**Volume per atom, minimum direct gap, formation energy and density of crystals of four elements**

The unnamed code was used to calculate the volume per atom, minimum direct gap, formation energy and density of 12 crystals of four elements with r2SCAN, and the results were entered in the table.

| crystal | structure | volume per atom (Å³) | minimum direct gap (eV) | formation energy (eV/atom) | density (g/cm³) |
|---|---|---|---|---|---|
| HfSnPb2O6 | Pmm2 | 14.008 | 3.08 | -2.16 | 9.57 |
| SiGe2SnO8 | Cmm2 | 9.570 | 2.67 | -2.02 | 6.07 |
| BaSrZr2O6 | I-42m | 14.388 | 4.07 | -3.58 | 5.81 |
| BeCd4Te4Se | R3m | 31.389 | 1.02 | -0.53 | 5.54 |
| B5SbAs3P | R3m | 14.145 | 1.72 | -0.02 | 5.07 |
| Mg2Cd2TeSe3 | P3m1 | 29.279 | 1.50 | -1.01 | 4.52 |
| Ca2Zn3Te3Se2 | R3m | 31.046 | 0.99 | -1.05 | 4.37 |
| LiPTeO6 | Imma | 11.501 | 2.74 | -1.57 | 4.20 |
| Ga2InBP4 | P3m1 | 19.367 | 0.35 | -0.20 | 4.17 |
| Sc2SiSnO7 | Cm | 12.868 | 4.83 | -3.02 | 4.09 |
| Zr2BiAs3S12 | Pm | 29.390 | 1.03 | -0.54 | 3.14 |
| KNa2AsO4 | I-42m | 14.863 | 4.64 | -1.89 | 3.13 |

Of the crystals listed, Sc2SiSnO7 had the largest minimum direct gap, 4.83 eV, and Ga2InBP4 had the smallest minimum direct gap, 0.35 eV. The table showed a tendency for crystals of larger minimum direct gap to have a lower formation energy. Not every crystal followed this tendency. B5SbAs3P, with a minimum direct gap of 1.72 eV, had a larger minimum direct gap than Ca2Zn3Te3Se2 (0.99 eV), yet its formation energy of -0.02 eV/atom was higher than the -1.05 eV/atom of Ca2Zn3Te3Se2. The 6 crystals that contain oxygen had a mean minimum direct gap of 3.67 eV, the others a mean of 1.10 eV.